Below are the lattice parameter c and maximum zone-centre phonon frequency without LO shift of 6 crystals of space group P3_221. None of these numbers comes from experiment. They were all calculated in VASP at the LDA level.

\begin{tabular}{lrr}
\hline
crystal & c (Å) & max. phonon at Γ, no LO shift (cm⁻¹) \\
\hline
SiO2 & 5.382 & 1144.50 \\
TiO2 & 6.235 & 997.87 \\
GeO2 & 5.627 & 914.00 \\
SnO2 & 6.065 & 740.05 \\
Se & 5.138 & 197.62 \\
Te & 5.937 & 125.40 \\
\hline
\end{tabular}

Start with the extremes. SiO2 has the highest maximum zone-centre phonon frequency without LO shift in the table, at 1144.50 cm⁻¹. Te has the lowest, at 125.40 cm⁻¹. Now compare lattice parameter c and maximum zone-centre phonon frequency without LO shift. In this table there is no clear relation between them.